We ran PBEsol calculations in SIESTA for 11 crystals with the fluorite structure. The table gives the resulting minimum direct gap and lattice parameter a for each of them.

| crystal | minimum direct gap (eV) | a (Å) |
|---|---|---|
| CdBr2 | 1.4 | 6.820 |
| TiO2 | 1.8 | 4.788 |
| CdF2 | 3.4 | 5.396 |
| ZrO2 | 3.7 | 5.080 |
| HfO2 | 3.7 | 5.038 |
| CaBr2 | 4.1 | 7.056 |
| CaCl2 | 5.0 | 6.641 |
| MgF2 | 6.8 | 4.962 |
| BaF2 | 6.9 | 6.155 |
| SrF2 | 6.9 | 5.785 |
| CaF2 | 7.5 | 5.431 |

CaF2 stands out with the largest minimum direct gap in the table (7.5 eV), and CdBr2 has the smallest minimum direct gap (1.4 eV). There is no clear link between the minimum direct gap and the lattice parameter a in these results.